### Worked example: volume per atom, maximum atomic spin moment and formation energy for crystals that contain sodium

This exercise uses calculated data for 17 crystals that contain sodium. The table gives volume per atom, maximum atomic spin moment and formation energy, obtained with PBE+U in VASP 6.6.1. The mean atomic masses require no calculation. They are taken from the formulas.

```
crystal     structure  volume per atom (Å³)  max. spin moment of an atom (μB)  formation energy (eV/atom)  mean atomic mass (u)
Na2LiGdGa8     P6/mmm                  21.0                              6.93                       -0.27                    64
NaCoPbO4         Cmcm                  14.0                              2.91                       -1.40                    50
NaNiW2O8        P-3m1                  15.7                              1.74                       -1.81                    48
Na4CrHgO5        Cmcm                  14.3                              2.09                       -1.59                    39
RbNa2CoO3        Pmmn                  17.3                              2.85                       -1.56                    34
NaMnGe3O8         P-1                  14.5                              3.79                       -2.05                    33
NaYMn2O6       Pmn2_1                  10.6                              3.16                       -2.39                    32
NaCo3O2F6      P2_1/c                  11.5                              3.14                       -2.09                    29
NaCaCo2F7        Imma                  13.1                              2.79                       -3.00                    29
NaVNiO4          Cmcm                  12.1                              1.80                       -2.03                    28
Na2CrCuF7        Imma                  13.1                              2.92                       -2.73                    27
Na2AlCoF7        Imma                  12.5                              2.79                       -3.18                    24
NaMgVF6         P-31c                  12.2                              1.89                       -3.37                    24
Na6FeO4        P6_3mc                  14.8                              4.08                       -1.44                    23
NaCoS2O8         Pnnm                  13.2                              2.03                       -1.82                    23
NaCrSi2O6        C2/c                  11.0                              2.92                       -2.90                    23
Na4FeB2O6        Pnnm                  12.6                              3.75                       -2.21                    20
```

The volume per atom ranges from 10.6 Å³ for NaYMn2O6 to 21.0 Å³ for Na2LiGdGa8. So Na2LiGdGa8 has the largest value, and NaYMn2O6 has the smallest. Next we compare the volume per atom with the formation energy. Crystals with a larger volume per atom mostly have a higher formation energy as well. NaCaCo2F7 and NaCo3O2F6 run against this tendency. Although NaCaCo2F7 has the larger volume per atom (13.1 Å³, compared with 11.5 Å³ for NaCo3O2F6), its formation energy of -3.00 eV/atom is lower than the -2.09 eV/atom of NaCo3O2F6. For NaVNiO4 and NaMgVF6, the volume per atom is almost the same, at 12.1 Å³ and 12.2 Å³. The formation energy is clearly different. It is -2.03 eV/atom for NaVNiO4 and -3.37 eV/atom for NaMgVF6.